**Computed formation energy and lattice parameter b for a set of crystals of space group Pmm2**

Calculated formation energy and lattice parameter b are given below for 10 crystals of space group Pmm2. All values were obtained with r2SCAN using the unnamed code.

| crystal | formation energy (eV/atom) | b (Å) |
|---|---|---|
| Zr4TiSn3O16 | −2.936 | 6.797 |
| ZrSnPb2O6 | −2.152 | 5.817 |
| Ti3NbSi4 | −0.437 | 8.380 |
| Ti3TaSi4 | −0.427 | 8.352 |
| Ti3MoSi4 | −0.411 | 8.140 |
| Ti3WSi4 | −0.365 | 8.128 |
| TiTaV2Si4 | −0.334 | 7.996 |
| TiTaMo2Si4 | −0.294 | 7.666 |
| TiTaW2Si4 | −0.189 | 7.653 |
| Cu3Ag3Sn2 | 0.106 | 5.884 |

Within this set, the formation energy and the lattice parameter b vary largely independently of each other.